### Calculated volume per atom and net spin moment per atom of crystals of four elements

For 10 crystals of four elements, the volume per atom and net spin moment per atom were calculated with PBE+U, using VASP, and the results are collected in the following table. The column of mean atomic masses was derived from the formulas, not from the calculations.

| crystal | structure | volume per atom (Å³) | net moment per atom (μB) | mean atomic mass (u) |
|---|---|---|---|---|
| CrAgAuO4 | Pnma | 17.0 | 0.0 | 60 |
| NbTlFeO4 | P4_322 | 15.0 | 0.6 | 60 |
| Cs2Fe2Ru2O7 | P-1 | 24.2 | 0.0 | 53 |
| MnCdGeO5 | C2/c | 12.0 | 0.4 | 40 |
| K2NiAgF6 | Fm-3m | 15.2 | 0.1 | 36 |
| RbNbMn3O9 | Pmn2_1 | 12.9 | 0.6 | 35 |
| CoMoO3F2 | Cmcm | 13.1 | 0.4 | 34 |
| LiCoGe2O6 | C2/c | 11.5 | 0.0 | 31 |
| Li2CrAgF6 | P2_1/c | 12.3 | 0.3 | 29 |
| CaTi2CrO7 | P2_1/m | 12.0 | 0.2 | 27 |

Of the crystals listed, Cs2Fe2Ru2O7 has the largest volume per atom (24.2 Å³), while LiCoGe2O6 has the smallest volume per atom (11.5 Å³). If the crystals are compared pairwise, the one with the higher mean atomic mass mostly also has the larger volume per atom. If MnCdGeO5 is compared with CoMoO3F2, the tendency is seen to be reversed. The mean atomic mass of MnCdGeO5 (40 u) is higher than that of CoMoO3F2 (34 u), whereas its volume per atom (12.0 Å³) is smaller than that of CoMoO3F2 (13.1 Å³).